Table contents: maximum shift of a host atom and defect formation energy of 10 antimony interstitials, from PET-MAD-S 1.6 calculations performed with UPET.

| crystal | crystal structure | defect | max. shift of a host atom (Å) | defect formation energy (eV) |
|---|---|---|---|---|
| PtSb | NiAs type | Sb interstitial, cell of 33 atoms | 2.25 | 3.327 |
| Ga2InSb2As | P3m1 | Sb interstitial, cell of 25 atoms | 1.94 | 3.449 |
| GaInSb2 | R3m | Sb interstitial, cell of 29 atoms | 1.51 | 2.433 |
| AlGa2SbAs2 | P3m1 | Sb interstitial, cell of 25 atoms | 2.46 | 4.019 |
| YSb | rock salt | Sb interstitial, cell of 33 atoms | 0.29 | 7.335 |
| InB4Sb4P | I-4 | Sb interstitial, cell of 31 atoms | 1.74 | 5.314 |
| AlGa2BSb4 | R3m | Sb interstitial, cell of 33 atoms | 0.82 | 3.088 |
| LiSb | P4/mmm | Sb interstitial, cell of 33 atoms | 0.96 | 2.604 |
| AlGa2InSb4 | R3m | Sb interstitial, cell of 33 atoms | 2.09 | 2.978 |
| GaAlSb2 | Cm | Sb interstitial, cell of 37 atoms | 2.09 | 2.886 |

No clear relation between defect formation energy and maximum shift of a host atom is apparent in this set. The maximum shift of a host atom of the Sb interstitial in AlGa2SbAs2, 2.46 Å, is the maximum of the set. The minimum, 0.29 Å, belongs to the Sb interstitial in YSb.